We ran B3LYP calculations in the unnamed plane-wave code on 11 point defects in crystals that contain oxygen, and the table shows the resulting distance to the site's neighbours and gap between filled and empty levels.

<table>
<tr><th>crystal</th><th>crystal structure</th><th>defect</th><th>mean distance to neighbours (Å)</th><th>gap between filled and empty levels (eV)</th></tr>
<tr><td>Sr2GeO4</td><td>Ama2</td><td>Ba-doped, cell of 28 atoms</td><td>2.57</td><td>5.3</td></tr>
<tr><td>TiO2</td><td>Pnma</td><td>Hf-doped, cell of 24 atoms</td><td>2.08</td><td>4.5</td></tr>
<tr><td>Al4Bi2O9</td><td>Pbam</td><td>S-doped, cell of 30 atoms</td><td>2.32</td><td>4.0</td></tr>
<tr><td>GaInO3</td><td>P6_3/mmc</td><td>7.14% Al</td><td>1.89</td><td>3.4</td></tr>
<tr><td>SrTiO3</td><td>I4/mcm</td><td>Se-doped, cell of 40 atoms</td><td>2.37</td><td>3.2</td></tr>
<tr><td>In2Ge2O7</td><td>Fd-3m</td><td>Si-doped, cell of 44 atoms</td><td>1.81</td><td>3.1</td></tr>
<tr><td>SnO2</td><td>Pa-3</td><td>Ge-doped, cell of 48 atoms</td><td>1.97</td><td>2.5</td></tr>
<tr><td>Ca3SiO</td><td>Imma</td><td>8.33% S</td><td>2.61</td><td>1.3</td></tr>
<tr><td>SrSc2O4</td><td>Cmcm</td><td>Pb-doped, cell of 42 atoms</td><td>2.35</td><td>1.3</td></tr>
<tr><td>Ca3SnO</td><td>Pm-3m</td><td>Ge-doped, cell of 40 atoms</td><td>3.39</td><td>0.9</td></tr>
<tr><td>MgGeO3</td><td>R-3</td><td>Na-doped, cell of 40 atoms</td><td>2.25</td><td>0.0</td></tr>
</table>

Looking at the gap between filled and empty levels, the values span from 0.0 eV for Na-doped MgGeO3 to 5.3 eV for Ba-doped Sr2GeO4. The gap between filled and empty levels does not follow the distance to the site's neighbours in any recognisable pattern across this set. Ba-doped Sr2GeO4 and Ca3SiO with 8.33% S have nearly the same distance to the site's neighbours, 2.57 Å and 2.61 Å, yet their gap between filled and empty levels differs clearly, at 5.3 eV and 1.3 eV.